The table lists the maximum shift of a host atom and outward shift of the neighbours of 16 point defects in crystals that contain tin, calculated with PBEsol in the unnamed code.

\begin{tabular}{lrrrr}
\hline
crystal & crystal structure & defect & max. shift of a host atom (Å) & mean outward shift of neighbours (Å) \\
\hline
ZnSnP2 & I-42d & P vacancy, cell of 31 atoms & 0.449 & 0.05 \\
La5Sn3 & P6\_3/mcm & La vacancy (15-fold site), cell of 31 atoms & 0.376 & -0.03 \\
SnPb5Te4S2 & Pm & S-on-Te antisite (site 1 of 4), cell of 24 atoms & 0.191 & -0.14 \\
Si2GeSnO8 & Imm2 & Si vacancy (site 1 of 2), cell of 35 atoms & 0.334 & 0.16 \\
Sn3Pb3SeS5 & Cm & Pb vacancy (next to 6 S), cell of 35 atoms & 0.147 & 0.09 \\
Si2SnO6 & C2 & O vacancy (site 3 of 3), cell of 35 atoms & 0.528 & -0.24 \\
MgSn2Pb2Se5 & Imm2 & Se vacancy (next to 4 Pb and 2 Sn), cell of 29 atoms & 0.214 & -0.13 \\
Si3Ge5Sn2 & Imm2 & Si vacancy (site 1 of 2), cell of 29 atoms & 0.528 & -0.46 \\
Zn3CdSn2O8 & Pm & Zn vacancy (site 1 of 3), cell of 27 atoms & 1.792 & 0.08 \\
GeSn3O8 & Cmmm & Ge-on-Sn antisite (site 1 of 2), cell of 48 atoms & 0.122 & -0.12 \\
Si2Ge3Sn & P3m1 & Si-on-Ge antisite (site 4 of 6), cell of 48 atoms & 0.051 & -0.03 \\
Si4Ge3Sn4C5 & Pm & Si vacancy (site 2 of 4), cell of 31 atoms & 2.106 & 0.08 \\
Si9Sn & R3m & Sn-on-Si antisite (site 9 of 9), cell of 30 atoms & 0.179 & 0.17 \\
Sn3PbSe4 & Pm-3m & Pb-on-Se antisite (next to 6 Sn), cell of 32 atoms & 0.072 & 0.07 \\
SiGe6Sn5 & P31m & Sn vacancy (site 1 of 2), cell of 35 atoms & 0.641 & -0.56 \\
SnPb5Se2S4 & Cmmm & Se vacancy (site 1 of 2), cell of 23 atoms & 0.154 & -0.11 \\
\hline
\end{tabular}

Across the table, the maximum shift of a host atom and the outward shift of the neighbours vary without a clear connection. The maximum shift of a host atom ranges from 0.051 Å for the Si-on-Ge antisite in Si2Ge3Sn up to 2.106 Å for the Si vacancy in Si4Ge3Sn4C5.